The table below lists the minimum direct gap and effective electron mass of 8 crystals that contain gallium, calculated with PBEsol in Quantum ESPRESSO.

| crystal | structure | minimum direct gap (eV) | electron mass (mₑ) |
|---|---|---|---|
| Na2AlGaO4 | C2/m | 4.04 | 0.3 |
| RbGaO2 | Fd-3m | 2.58 | 0.3 |
| Sc2Ga5InN8 | P-42m | 2.05 | 0.2 |
| Al2Ga3N5 | Imm2 | 2.54 | 0.2 |
| Al2Ga3InN6 | P-4m2 | 1.47 | 0.2 |
| NaGaTe2 | I-42d | 1.43 | 0.2 |
| YGaInN3 | Imm2 | 0.78 | 0.1 |
| Al3Ga2In2As7 | I-4m2 | 0.67 | 0.1 |

Na2AlGaO4 shows the largest minimum direct gap in the table (4.04 eV), while the smallest belongs to Al3Ga2In2As7 (0.67 eV). Taken as a whole, the table shows a tendency for the minimum direct gap to be larger in crystals whose effective electron mass is larger. Among the 4 crystals that contain indium, the minimum direct gap averages 1.24 eV, while the others average 2.65 eV.

These results do not establish that every crystal listed can be made. Some of them are known only from calculations.